For 12 films with (10-11) faces, this entry gives surface energy, minimum direct gap and electron affinity as obtained from PBEsol calculations in VASP.

| crystal | crystal structure | film | surface energy (J/m²) | minimum direct gap (eV) | electron affinity (eV) |
|---|---|---|---|---|---|
| La2O3(10-11) | P-3m1 | 11.8 Å | 1.248 | 1.221 | 1.1 |
| La2SO2(10-11) | P-3m1 | 6.2 Å | 0.590 | 3.208 | 1.8 |
| Li2ZrN2(10-11) | P-3m1 | 10.0 Å | 2.323 | 1.448 | 2.3 |
| NaNbO3(10-11) | R-3 | 8.9 Å | 0.686 | 3.968 | 2.6 |
| CdTiO3(10-11) | R-3 | 8.7 Å | 1.094 | 2.752 | 3.5 |
| MgZn2N2(10-11) | P-3m1 | 5.1 Å | 1.052 | 0.296 | 3.6 |
| GaSiO3(10-11) | P-31m | 10.1 Å | 1.179 | 3.241 | 3.8 |
| SrSb2O6(10-11) | P-31m | 7.0 Å | 0.910 | 2.251 | 4.4 |
| Ga2O3(10-11) | R-3c | 4.1 Å | 1.430 | 2.347 | 4.8 |
| GaInO3(10-11) | R-3 | 8.6 Å | 1.656 | 1.208 | 5.3 |
| GeS2(10-11) | P3_221 | 8.0 Å | 0.458 | 0.689 | 5.6 |
| In2O3(10-11) | R-3c | 9.1 Å | 1.550 | 0.967 | 5.6 |

Between GeS2(10-11), at 0.458 J/m², and Li2ZrN2(10-11), at 2.323 J/m², lie all other surface energies of the table. No clear relation between minimum direct gap and surface energy appears in this table.